Calculated c-axis Drude plasma energy, c-axis product of resistivity and mean free path, basal-plane phonon-limited resistivity at 300 K and bulk modulus for crystals that contain titanium

This table collects calculated c-axis Drude plasma energy, c-axis product of resistivity and mean free path, basal-plane phonon-limited resistivity at 300 K and bulk modulus for 8 crystals that contain titanium. The method throughout is PBEsol, and the program is the unnamed code.

```
crystal   structure  c-axis Drude plasma energy (eV)  c-axis product of resistivity and mean free path (×10⁻¹⁶ Ω m²)  basal-plane phonon-limited resistivity at 300 K (μΩ cm)  bulk modulus (GPa)
Hf2TiSi3      P-3m1                              2.9                                                           33.08                                                     23.5                 122
Ti2AsC         R-3m                              3.1                                                           15.50                                                     53.1                 172
ZrTi2N3      I4/mmm                              4.3                                                           15.46                                                     21.8                 276
TiNbAl2      I4/mmm                              5.1                                                            8.86                                                     25.2                 139
TiGa2Ag       I-4m2                              5.7                                                            7.50                                                     38.1                 114
TiMo2     CdI2 type                              6.3                                                            6.69                                                     14.9                 216
TiTaB2       P4/mmm                              6.3                                                            9.00                                                      6.3                 227
HfTiB2       P4/mmm                              7.0                                                            6.56                                                     10.4                 178
```

The bulk modulus ranges from 114 GPa for TiGa2Ag to 276 GPa for ZrTi2N3. Broadly, the bulk modulus moves against the basal-plane phonon-limited resistivity at 300 K: a higher basal-plane phonon-limited resistivity at 300 K mostly goes with a lower bulk modulus. Ti2AsC and Hf2TiSi3 show an exception. The basal-plane phonon-limited resistivity at 300 K is higher for Ti2AsC (53.1 μΩ cm, against 23.5 μΩ cm for Hf2TiSi3), yet the bulk modulus of Ti2AsC is higher: 172 GPa against 122 GPa.